## Calculated densities for crystals that contain selenium

For 12 crystals that contain selenium, I calculated the densities with r2SCAN in VASP 6.6.1, and the results are in the table below. The average atomic mass column needs no calculation beyond the formula itself.

```
crystal             structure  mean atomic mass (u)  density (g/cm³)
Ca2SeS                  P-4m2                    48            2.388
Li2AgPSe4               I-42m                    59            4.198
NaIn2AgSe4                 Pc                    85            4.805
Zn3Se2S                  P3m1                    64            4.938
SrZrSe3              P6_3/mmc                    83            4.941
Zn5CdSe4S2                 R3                    68            5.020
Cd3Se2S                    R3                    88            5.263
GaCu2AgSe4              I-42m                    78            5.763
KTaSe3       cubic perovskite                    91            5.774
Mg2Hg4Se3S3              P3m1                    99            6.130
CdSnPbSe3                P3m1                   113            7.038
Hg3Se2S                 P-3m1                   132            9.572
```

In terms of density, the range runs from 2.388 g/cm³ for Ca2SeS up to 9.572 g/cm³ for Hg3Se2S. Broadly speaking, a crystal with a higher density also has a higher mean atomic mass, but the pattern is not strict.

Zn5CdSe4S2 and NaIn2AgSe4 go the other way. The density is 5.020 g/cm³ for Zn5CdSe4S2 and 4.805 g/cm³ for NaIn2AgSe4, so higher for Zn5CdSe4S2, but the mean atomic mass of Zn5CdSe4S2 is lower, 68 u against 85 u. The lower density of NaIn2AgSe4 comes entirely from the space its atoms occupy. Each takes 29.2 Å³ on average, while those of Zn5CdSe4S2 take 22.6 Å³, and this difference outweighs the heavier atoms of NaIn2AgSe4.